Calculations with r2SCAN in Quantum ESPRESSO gave the band gaps of 11 crystals that contain oxygen. The table below shows the results. All structures were first relaxed with PBE. The values were then calculated on these structures. The mean atomic mass comes from the formula alone, not from the calculations.

| crystal | band gap (eV) | mean atomic mass (u) |
|---|---|---|
| VWO4 (Cmmm) | 0.000 | 49.80 |
| ReWO6 (P4/mmm) | 0.000 | 58.26 |
| ZnCdO2 (P4/mmm) | 0.000 | 52.45 |
| WO3 (P6/mmm) | 0.607 | 57.96 |
| CdPdO2 (Pmna) | 1.060 | 62.71 |
| K2O (antifluorite) | 2.005 | 31.40 |
| Mg3Zn5O8 (C2) | 2.164 | 32.99 |
| SrTiO3 (cubic perovskite) | 2.331 | 36.70 |
| MgTi2O5 (Cmc2_1) | 3.346 | 25.00 |
| La2TiZnO6 (R-3) | 3.715 | 48.71 |
| LiNbO3 (R-3) | 4.386 | 29.57 |

The mean atomic mass and the band gap tend to move in opposite directions. A higher mean atomic mass usually goes with a smaller band gap. CdPdO2 and VWO4 are an exception. CdPdO2 has the higher mean atomic mass (62.71 u against 49.80 u). Yet its band gap is larger, at 1.060 eV against 0.000 eV.